### Comparing minimum direct gaps across crystals of space group P6_3mc

To get a feel for how such data can be read, we start from a table of 14 crystals of space group P6_3mc. Their minimum direct gaps were calculated with r2SCAN in GPAW 26.7.0. It is important to know that the atomic positions and cell shapes came from an earlier relaxation with PBE+D3(BJ). The mean atomic mass in the table is not a result of the calculations. It follows directly from the chemical formula.

```
crystal  minimum direct gap (eV)  mean atomic mass (u)
CdI2                         2.7                   122
MoTeSe                       1.4                   101
CaI2                         4.6                    98
WSeS                         1.8                    98
WTeSe                        1.5                   130
Ga2SeS                       1.7                    63
MoSeS                        1.7                    69
PtS2                         1.1                    86
MoTeS                        1.5                    85
SnO2                         2.2                    50
GaInS2                       1.4                    62
WTeS                         1.6                   114
MgI2                         4.5                    93
GaSe                         1.3                    74
```

It is worth checking whether the mean atomic mass and the minimum direct gap are related, but in this table there is no clear connection between them.